# Calculated distance to the site's neighbours and change in volume per atom for point defects in crystals that contain bismuth

I calculated the distance to the site's neighbours and change in volume per atom of 18 point defects in crystals that contain bismuth with PBE+D3(BJ) in VASP, and the results are in the table below.

| crystal | crystal structure | defect | mean distance to neighbours (Å) | change in volume (%) |
|---|---|---|---|---|
| YBi2SbS6 | Cm | 16.7% Br | 3.21 | 5.771 |
| Bi3Sb3Te5Se4 | Cm | I-doped, cell of 30 atoms | 3.31 | 2.156 |
| Bi2TeSe2 | R-3m | I-doped, cell of 35 atoms | 3.36 | 1.075 |
| MnBi2Te4 | R-3m | I-doped, cell of 28 atoms | 3.00 | 0.199 |
| BiSb2Te3 | P3m1 | Cl-doped, cell of 36 atoms | 2.97 | -0.059 |
| Bi2Te3 | R-3m | 7.14% Pb | 3.20 | -0.209 |
| BiSb3Te4Se2 | Cm | Sn-doped, cell of 30 atoms | 3.07 | -0.302 |
| VBiSe4 | P-6m2 | Pb-doped, cell of 24 atoms | 2.92 | -0.347 |
| BiSe | P-3m1 | 4.17% S | 3.02 | -0.580 |
| BiTeCl | P6_3mc | 25% Sb, +4.5% biaxial strain in the (0001) plane | 2.97 | -1.207 |
| BiTe | P-3m1 | As-doped, cell of 36 atoms | 2.99 | -1.261 |
| Bi3Sb3Te8Se | Cm | As-doped, cell of 30 atoms | 2.99 | -1.360 |
| BiSbTeSe2 | R3m | 14.3% As | 3.00 | -1.493 |
| BiSbTe2Se | R3m | 25% Ge | 2.98 | -1.709 |
| BiSbTe3 | R-3m | 5.56% P | 2.66 | -2.041 |
| BiSb3Te6 | R3m | Si-doped, cell of 30 atoms | 2.89 | -2.052 |
| BiSbS3 | Cm | Cd-doped, cell of 30 atoms | 2.55 | -2.467 |
| Bi4Te3 | R-3m | 16.7% P | 2.94 | -5.151 |

Crystals with a larger distance to the site's neighbours mostly have a larger change in volume per atom as well. This does not hold for BiSbTeSe2 with 14.3% As and Cl-doped BiSb2Te3. Although BiSbTeSe2 with 14.3% As has a larger distance to the site's neighbours, 3.00 Å against 2.97 Å, its change in volume per atom of -1.493 % is smaller than the -0.059 % of Cl-doped BiSb2Te3.